**Calculated formation energy, mean nearest-neighbour distance and density of crystals of space group P4/mmm that contain nitrogen**

For 7 crystals of space group P4/mmm that contain nitrogen, the formation energy, mean nearest-neighbour distance and density were calculated with PET-OMat-S using UPET 0.3.1, and the results are collected in the following table.

| crystal | formation energy (eV/atom) | mean nearest-neighbour distance (Å) | density (g/cm³) |
|---|---|---|---|
| Lu2PN | -1.4105 | 2.60 | 9.3 |
| GaInSbN | 0.6563 | 2.58 | 7.0 |
| YGaN2 | -0.6970 | 2.33 | 6.0 |
| Ti2PN | -1.0272 | 2.33 | 4.6 |
| LuAlN2 | -1.2819 | 2.24 | 8.4 |
| Al7InN8 | -0.9856 | 2.00 | 4.7 |
| YAl7N8 | -1.1522 | 1.98 | 4.3 |

- As a rule, though not without exceptions, the crystals whose mean nearest-neighbour distance is larger are also those whose density is higher.
- A case that does not fit is that of YGaN2 and LuAlN2. The mean nearest-neighbour distance is 2.33 Å for YGaN2 and 2.24 Å for LuAlN2, and the density is 6.0 g/cm³ and 8.4 g/cm³, so the crystal with the larger mean nearest-neighbour distance here has the lower density.
- Little separates Lu2PN and GaInSbN in mean nearest-neighbour distance (2.60 Å and 2.58 Å), but their density clearly differs, at 9.3 g/cm³ and 7.0 g/cm³ respectively.